## Density and volume per atom for a set of crystals of space group P4_2/nmc

Below are 6 crystals of space group P4_2/nmc. Their density and volume per atom were calculated using PBEsol as implemented in the unnamed plane-wave code. The mean atomic mass is not a calculated result but follows from the formula.

| crystal | mean atomic mass (u) | density (g/cm³) | volume per atom (Å³) |
|---|---|---|---|
| SiO2 | 20.0 | 2.9 | 11.41 |
| TiO2 | 26.6 | 4.6 | 9.66 |
| ZrO2 | 41.1 | 6.2 | 11.09 |
| GeS2 | 45.6 | 3.3 | 23.07 |
| SnO2 | 50.2 | 7.3 | 11.40 |
| HfO2 | 70.2 | 10.6 | 10.96 |

Crystals with a higher density tend to have a higher mean atomic mass as well. Not every pair fits. TiO2 has a density of 4.6 g/cm³ and GeS2 one of 3.3 g/cm³, yet the mean atomic mass of TiO2 (26.6 u) is lower than that of GeS2 (45.6 u). GeS2 is less dense than TiO2 despite its heavier atoms, because they take up more room (23.07 Å³ per atom against 9.66 Å³). The highest density belongs to HfO2 (10.6 g/cm³), the lowest density to SiO2 (2.9 g/cm³).